The data cover 7 crystals with the cubic perovskite structure. Their band gap and effective electron mass were computed in GPAW 26.7.0 at the TASK level. Atomic positions and cells were relaxed beforehand with PBEsol. The mean atomic mass was taken from the formula, not from the calculations.

```
crystal  mean atomic mass (u)  band gap (eV)  electron mass (mₑ)
SrZrO3                     45           4.67               0.530
CaZrO3                     36           4.66               0.549
BaZrO3                     55           4.44               0.521
PbZrO3                     69           3.77               0.318
CsPbBr3                   116           2.76               0.235
SrTiO3                     37           2.71               0.644
LiPbBr3                    91           2.70               0.228
```

A higher mean atomic mass tends to go with a smaller effective electron mass. The rule does not hold for every pair. CsPbBr3 and LiPbBr3 go against this tendency. CsPbBr3 has the higher mean atomic mass of the two (116 u against 91 u). Yet its effective electron mass is larger (0.235 mₑ against 0.228 mₑ). The mean effective electron mass is 0.260 mₑ for the 3 crystals that contain lead. It is 0.561 mₑ for the remaining crystals.